## Computed mean nearest-neighbour distance and density for crystals that contain platinum

The mean nearest-neighbour distance and density shown here for 10 crystals that contain platinum come from HSE06 calculations run in the unnamed code. Unlike the other columns, the mean atomic mass is simply worked out from each formula.

| crystal | structure | mean nearest-neighbour distance (Å) | mean atomic mass (u) | density (g/cm³) |
|---|---|---|---|---|
| PtMo | Pmma | 2.7122 | 145.5 | 16.220 |
| CuPt | P4/mmm | 2.6494 | 129.3 | 15.783 |
| Pt2Si | I4/mmm | 2.4651 | 139.4 | 15.102 |
| PtRh3 | I4/mmm | 2.6961 | 126.0 | 15.060 |
| Ag5Pt3 | R-3m | 2.8272 | 140.6 | 14.232 |
| CoPtSi | half-Heusler | 2.3570 | 94.0 | 11.618 |
| In2Pt | I4/mcm | 2.8256 | 141.6 | 11.465 |
| PdPt3Se8 | R-3 | 2.5084 | 110.3 | 9.315 |
| PdPtSi4 | Fdd2 | 2.3899 | 69.0 | 7.286 |
| SrCaTiPtO6 | I-4 | 2.0538 | 46.7 | 6.658 |

The highest density in the table belongs to PtMo, at 16.220 g/cm³, and the lowest density belongs to SrCaTiPtO6, at 6.658 g/cm³. On the whole, a higher mean atomic mass goes along with a higher density in this table. Not every pair fits. The mean atomic mass of In2Pt is higher than that of CuPt (141.6 u against 129.3 u), and still the density of In2Pt is lower (11.465 g/cm³ against 15.783 g/cm³). The density of In2Pt is lower than that of CuPt, even though its atoms are heavier. The reason is that they take up more room: 20.50 Å³ per atom against 13.61 Å³. Since density is the mean atomic mass divided by the volume per atom, the extra volume more than cancels the extra mass.